### Memo on electron affinity, ionisation energy and band gap of films with (001) faces

The electron affinity, ionisation energy and band gap of 17 films with (001) faces are tabulated below. I obtained them from calculations with HSE06@PBE, carried out in GPAW. The crystal structures were relaxed beforehand with r2SCAN.

```
crystal         crystal structure    film  electron affinity (eV)  ionisation energy (eV)  band gap (eV)
NaF(001)                rock salt  11.4 Å                   0.833                   8.627           7.79
InI(001)                     Cmcm   7.0 Å                   3.169                   5.686           2.52
SnS2(001)                   Fd-3m  10.5 Å                   4.783                   6.607           1.82
NaMgF3(001)                  Pnma  10.7 Å                   1.679                   9.834           8.15
SnO2(001)                   Fd-3m   9.0 Å                   4.878                   7.542           2.66
AgCl(001)               rock salt  10.9 Å                   4.140                   6.715           2.58
Pb4TeSe2S(001)               C2/m  21.3 Å                   4.306                   5.341           1.03
YAsO4(001)                 I4_1/a  11.1 Å                   2.873                   8.690           5.82
SrWO4(001)                 I4_1/a  11.8 Å                   2.205                   8.392           6.19
CaMoO4(001)                I4_1/a   8.5 Å                   3.341                   8.583           5.24
Ga2O3(001)                   C2/m  22.6 Å                   5.210                   8.116           2.91
AlGaS3(001)                  C2/m   6.8 Å                   4.250                   7.336           3.09
Na4ZnCdS4(001)               I222   5.4 Å                   2.382                   5.576           3.19
Al2O3(001)                   C2/m  10.9 Å                   3.187                   7.887           4.70
KNaTe(001)                   Pnma   9.2 Å                   1.456                   3.962           2.51
YNbO4(001)                   P2/c   7.9 Å                   2.754                   8.374           5.62
RbCl(001)               rock salt  16.7 Å                   0.998                   7.028           6.03
```

Ionisation energy and band gap broadly move together. Most crystals with a higher ionisation energy also have a larger band gap. One exception is Ga2O3(001): its ionisation energy is higher than that of RbCl(001) (8.116 eV against 7.028 eV), yet its band gap is smaller (2.91 eV against 6.03 eV). A further counterexample is SnO2(001) compared with Na4ZnCdS4(001). The ionisation energy of SnO2(001) is higher (7.542 eV vs. 5.576 eV), while its band gap of 2.66 eV is smaller than the 3.19 eV I computed for Na4ZnCdS4(001).